The table lists the net spin moment per atom and density of states near the Fermi level of 15 crystals that contain iron. All values were calculated with r2SCAN in VASP. The crystal structures had been relaxed with PBEsol before these calculations.

```
crystal    structure  net moment per atom (μB)  DOS within 0.2 eV of the Fermi level (states/eV per atom)
Fe4Ni3          I4mm                      1.83                                                       0.63
Fe5Co2          Fmmm                      2.40                                                       0.41
GaFe3C         Pm-3m                      1.12                                                       0.81
Fe2CoRh         Cmmm                      2.26                                                       0.65
FeRuAs2O6        R3m                      0.47                                                       0.58
MnFe3Co2       P-3m1                      2.40                                                       0.58
MnFe3           Cmmm                      1.93                                                       0.65
Fe4Ni           I4/m                      2.33                                                       0.62
FeNi3           Pmmn                      1.25                                                       0.69
FeCo4Ni         P3m1                      1.70                                                       0.65
Mn3Fe3Si2      P-6m2                      1.56                                                       0.83
Fe3Co         P4/mmm                      2.45                                                       0.34
MnFe2           Fmmm                      1.82                                                       0.77
FeNi4Pd2        C2/m                      0.93                                                       1.02
Fe4CoNi           Pm                      2.22                                                       0.60
```

The density of states near the Fermi level tends to fall as the net spin moment per atom rises. Some crystals do not follow this. MnFe2 has a larger net spin moment per atom than FeRuAs2O6, at 1.82 μB against 0.47 μB. Yet its density of states near the Fermi level is higher, at 0.77 states/eV per atom against 0.58 states/eV per atom. The mean net spin moment per atom is 2.24 μB for the 6 crystals that contain cobalt. It is 1.47 μB for the remaining ones. The largest net spin moment per atom here is 2.45 μB, for Fe3Co. The smallest is 0.47 μB, for FeRuAs2O6.